Table of films with (010) faces that contain hydrogen: minimum direct gap and surface energy

The table lists the minimum direct gap and surface energy of 10 films with (010) faces that contain hydrogen. All values were calculated with PBEsol in VASP.

```
crystal        crystal structure    film  minimum direct gap (eV)  surface energy (J/m²)
CsHClF(010)                 Ima2   3.4 Å                      5.1                   0.12
AlHO2(010)                  Pnma   5.7 Å                      4.4                   1.58
CaH2(010)                   Pnma   3.5 Å                      3.4                   0.66
GaHO2(010)                  Pnma   6.0 Å                      2.9                   1.12
LiHC2O2(010)                 P-1   4.7 Å                      2.9                   0.29
AlH3(010)                   Pnnm  11.0 Å                      2.8                   0.51
SrCaH4(010)               Pmc2_1  20.8 Å                      2.8                   0.71
BaH2(010)                   Pnma   4.1 Å                      2.6                   0.46
NaHO(010)                 P2_1/m   5.1 Å                      2.5                   0.50
NaLiH4N2(010)               Fdd2   8.4 Å                      2.3                   0.22
```

The minimum direct gap and the surface energy are not related in any clear way here. Of all entries, the minimum direct gap of CsHClF(010) is largest (5.1 eV). That of NaLiH4N2(010) is smallest (2.3 eV).